Crystals that contain titanium: formation energy, mean nearest-neighbour distance and density

The table below gives the formation energy, mean nearest-neighbour distance and density of 15 crystals that contain titanium, calculated with PBEsol in SIESTA.

| crystal | structure | formation energy (eV/atom) | mean nearest-neighbour distance (Å) | density (g/cm³) |
|---|---|---|---|---|
| HfTiH4 | P4/mmm | -0.666 | 1.946 | 8.200 |
| Sr3Ti2NbO9 | P4/mmm | -3.397 | 2.112 | 5.394 |
| SrTi2PbO6 | Fm-3m | -2.965 | 2.119 | 6.735 |
| BaSrTiSnO6 | F-43m | -2.943 | 2.144 | 6.203 |
| Hf4Ti2C3N3 | Pm | -1.620 | 2.197 | 10.994 |
| TiWPC | P-6m2 | -0.734 | 2.233 | 9.285 |
| TiCo2NiSi2 | Pmn2_1 | -0.676 | 2.316 | 6.589 |
| TiCoSi | Pnma | -0.896 | 2.375 | 5.870 |
| Ti3Co4 | I4/mmm | -0.179 | 2.487 | 7.168 |
| TiFe | CsCl type | -0.439 | 2.529 | 6.913 |
| ZrTi2VSi4 | Pmm2 | -0.536 | 2.563 | 4.827 |
| Ti2Nb3Si3 | P6_3/mcm | -0.745 | 2.589 | 6.178 |
| Ti2ZnNi | P4/mmm | -0.283 | 2.598 | 6.604 |
| Ti2Pd | P4/nmm | -0.341 | 2.657 | 7.076 |
| HfTiTaAl9 | Fmm2 | -0.383 | 2.703 | 5.607 |

As a rule, the mean nearest-neighbour distance is larger where the formation energy is higher, though the trend is not strict. Compare HfTiH4 with Hf4Ti2C3N3: the formation energy is -0.666 eV/atom for HfTiH4 and -1.620 eV/atom for Hf4Ti2C3N3, so HfTiH4 has the higher formation energy. Its mean nearest-neighbour distance, however, is smaller, 1.946 Å against 2.197 Å.